# Net spin moment per atom, density of states near the Fermi level and degree of spin polarisation near the Fermi level in a set of crystals that contain oxygen

The table lists 9 crystals that contain oxygen with their net spin moment per atom, density of states near the Fermi level and degree of spin polarisation near the Fermi level, calculated with PBE in SIESTA 5.4.2. The structures used here had first been relaxed with LDA.

```
crystal    structure  net moment per atom (μB)  DOS within 0.2 eV of the Fermi level (states/eV per atom)  degree of spin polarisation (%)
Sr2CrMoO6     P4/mmm                      0.19                                                      0.340                            31.03
HfTiFe2O6         R3                      0.78                                                      0.493                            51.14
ScTiO3           R3c                      0.19                                                      0.338                            33.85
FeCoC2O6         R-3                      0.70                                                      0.741                           100.00
CaRu2PbO6      I-42m                      0.09                                                      0.692                            36.08
Li2InFeO4      I-4m2                      0.51                                                      0.490                            38.57
TiAlO3           R3c                      0.20                                                      0.484                            99.96
TiNbO4         P-4m2                      0.14                                                      0.705                            84.04
Ba2TaRuO6     P4/mmm                      0.06                                                      0.371                            10.31
```

Among these crystals, Ba2TaRuO6 has the lowest degree of spin polarisation near the Fermi level, 10.31 %, while that of FeCoC2O6 is highest, 100.00 %. Comparing any two crystals, the one with the higher degree of spin polarisation near the Fermi level usually has the higher density of states near the Fermi level too. TiAlO3 and CaRu2PbO6 go against this tendency: TiAlO3 has the higher degree of spin polarisation near the Fermi level (99.96 % against 36.08 %), yet its density of states near the Fermi level, 0.484 states/eV per atom, is lower than that of CaRu2PbO6, 0.692 states/eV per atom.